Band gaps of crystals of space group Cc from calculation

Using VASP 6.6.1 with HSEsol, we calculated the band gaps of 6 crystals of space group Cc, and the results are collected in the table. Geometries come from an earlier relaxation with PBEsol. The mean atomic mass needs no calculation beyond the formula itself.

```
crystal     band gap (eV)  mean atomic mass (u)
BiSbSe3             0.580                   114
YSbSe3              0.645                    90
In2Ag2GeS6          1.850                    65
Al2AsP              2.061                    40
Mg2SiGeO6           5.358                    25
ZnP2O6              6.792                    25
```

Band gap and mean atomic mass tend to move in opposite directions here: where the band gap is larger, the mean atomic mass is usually lower. At 6.792 eV, the band gap of ZnP2O6 is the largest listed. BiSbSe3 sits at the other end with 0.580 eV.